## Computed gap between filled and empty levels and defect formation energy: point defects in crystals that contain oxygen

This table holds calculated gap between filled and empty levels and defect formation energy of 8 point defects in crystals that contain oxygen. Method: PBE, program: Quantum ESPRESSO 7.5.

```
crystal    crystal structure                               defect  gap between filled and empty levels (eV)  defect formation energy (eV)
Al2GaInO6                 R3  Ga-on-In antisite, cell of 40 atoms                                      2.93                        -0.706
Na2HgO2               I4/mmm    Li interstitial, cell of 26 atoms                                      0.00                        -0.285
AuAsO4                  C2/c    Li interstitial, cell of 37 atoms                                      0.00                        -2.373
LaScAl2O6               Imm2  Sc-on-La antisite, cell of 40 atoms                                      3.62                         0.653
BaWO4                 I4_1/a     O interstitial, cell of 25 atoms                                      3.73                         1.213
HfTiO4               P-42_1m     H interstitial, cell of 25 atoms                                      0.00                         0.556
GeO2                    Pa-3          O vacancy, cell of 23 atoms                                      1.03                         3.797
LaYAl2O6                 R32  Al-on-La antisite, cell of 40 atoms                                      4.17                         4.463
```

Of all crystals here, the Al-on-La antisite in LaYAl2O6 has the highest defect formation energy and the Li interstitial in AuAsO4 the lowest. Where the defect formation energy is higher, the gap between filled and empty levels is usually larger too. The trend fails for the H interstitial in HfTiO4 against the Ga-on-In antisite in Al2GaInO6. Defect formation energy: 0.556 eV and -0.706 eV. Gap between filled and empty levels: 0.00 eV and 2.93 eV. So the H interstitial in HfTiO4 has the higher defect formation energy, yet its gap between filled and empty levels is smaller.

The defects carry no charge. Atoms removed or added are exchanged with the pure elements.